**Computed defect formation energy, outward shift of the neighbours and maximum shift of a host atom for tin vacancies in crystals that contain oxygen**

For 8 tin vacancies in crystals that contain oxygen, the defect formation energy, outward shift of the neighbours and maximum shift of a host atom were calculated with SevenNet-0+D3(BJ) using SevenNet 0.13.0, and the results are given in the table.

| crystal | crystal structure | defect | defect formation energy (eV) | mean outward shift of neighbours (Å) | max. shift of a host atom (Å) |
|---|---|---|---|---|---|
| MgSn3O4 | P2_1/m | Sn vacancy (site 3 of 3), cell of 31 atoms | 0.9 | 0.224 | 0.346 |
| BaSn2PbO6 | Amm2 | Sn vacancy, cell of 29 atoms | 7.3 | 0.192 | 0.927 |
| SnSiO4 | Cmmm | Sn vacancy, +1.5% biaxial strain in the (001) plane, cell of 23 atoms | 8.7 | 0.109 | 0.377 |
| ZnSnO3 | R32 | Sn vacancy, cell of 39 atoms | 9.9 | 0.156 | 0.296 |
| SiGeSn2O8 | Cmm2 | Sn vacancy (site 1 of 2), cell of 23 atoms | 10.9 | 0.052 | 0.104 |
| SnO2 | Pbca | Sn vacancy, cell of 47 atoms | 11.0 | 0.008 | 0.319 |
| HfSnO4 | Cmmm | Sn vacancy, −0.75% biaxial strain in the (001) plane, cell of 23 atoms | 11.1 | 0.290 | 0.930 |
| GeSn3O8 | Cmmm | Sn vacancy (site 2 of 2), cell of 23 atoms | 11.9 | 0.069 | 0.126 |

Crystals with a larger outward shift of the neighbours tend to have a larger maximum shift of a host atom as well. The tendency does not hold for the Sn vacancy in GeSn3O8 and the Sn vacancy in SnO2. With an outward shift of the neighbours of 0.069 Å, the Sn vacancy in GeSn3O8 exceeds the Sn vacancy in SnO2 (0.008 Å), but its maximum shift of a host atom, 0.126 Å, is smaller than that of the Sn vacancy in SnO2, 0.319 Å. The largest maximum shift of a host atom in the table is found for the Sn vacancy in HfSnO4 (0.930 Å), and the smallest maximum shift of a host atom for the Sn vacancy in SiGeSn2O8 (0.104 Å).

Only neutral defects are considered, with energies referred to the pure elements as the source and sink of atoms.